Exercise: comparing density, refractive index, maximum zone-centre phonon frequency without LO shift and band gap across crystals that contain aluminium

Using PBEsol as implemented in VASP 6.6.1, the density, refractive index, maximum zone-centre phonon frequency without LO shift and band gap were calculated for 11 crystals that contain aluminium. The results are shown below.

```json
[
  {"crystal": "AlSbO4", "structure": "P3_221", "density (g/cm³)": 3.8, "long-wavelength refractive index": 1.752, "max. phonon at Γ, no LO shift (cm⁻¹)": 923.33, "band gap (eV)": 2.64},
  {"crystal": "Al6P5N", "structure": "P31m", "density (g/cm³)": 2.5, "long-wavelength refractive index": 2.906, "max. phonon at Γ, no LO shift (cm⁻¹)": 602.94, "band gap (eV)": 1.42},
  {"crystal": "La2ScAlO6", "structure": "I4/m", "density (g/cm³)": 6.2, "long-wavelength refractive index": 2.245, "max. phonon at Γ, no LO shift (cm⁻¹)": 736.70, "band gap (eV)": 3.45},
  {"crystal": "AlN", "structure": "rock salt", "density (g/cm³)": 4.1, "long-wavelength refractive index": 2.270, "max. phonon at Γ, no LO shift (cm⁻¹)": 466.31, "band gap (eV)": 4.54},
  {"crystal": "LuScAl2O6", "structure": "P-6m2", "density (g/cm³)": 5.2, "long-wavelength refractive index": 2.063, "max. phonon at Γ, no LO shift (cm⁻¹)": 814.85, "band gap (eV)": 2.58},
  {"crystal": "YAlInN3", "structure": "P3m1", "density (g/cm³)": 6.4, "long-wavelength refractive index": 2.891, "max. phonon at Γ, no LO shift (cm⁻¹)": 627.40, "band gap (eV)": 1.52},
  {"crystal": "LiAlO2", "structure": "P6_3/mmc", "density (g/cm³)": 2.8, "long-wavelength refractive index": 1.748, "max. phonon at Γ, no LO shift (cm⁻¹)": 959.43, "band gap (eV)": 3.91},
  {"crystal": "Al4As3P", "structure": "R3m", "density (g/cm³)": 3.4, "long-wavelength refractive index": 3.035, "max. phonon at Γ, no LO shift (cm⁻¹)": 431.25, "band gap (eV)": 1.27},
  {"crystal": "RbAlBr4", "structure": "P2_1/c", "density (g/cm³)": 3.9, "long-wavelength refractive index": 1.899, "max. phonon at Γ, no LO shift (cm⁻¹)": 364.63, "band gap (eV)": 2.69},
  {"crystal": "NaMg2AlSe4", "structure": "I-42m", "density (g/cm³)": 3.3, "long-wavelength refractive index": 2.181, "max. phonon at Γ, no LO shift (cm⁻¹)": 358.90, "band gap (eV)": 2.42},
  {"crystal": "YAl2InN4", "structure": "P3m1", "density (g/cm³)": 4.8, "long-wavelength refractive index": 2.524, "max. phonon at Γ, no LO shift (cm⁻¹)": 770.76, "band gap (eV)": 1.31}
]
```

On the whole, the band gap decreases as the refractive index increases. Check AlN and AlSbO4 for yourself. AlN has the higher refractive index (2.270, against 1.752 for AlSbO4), yet its band gap (4.54 eV) is larger than that of AlSbO4 (2.64 eV). Looking down the refractive index column, the largest value belongs to Al4As3P (3.035) and the smallest to LiAlO2 (1.748).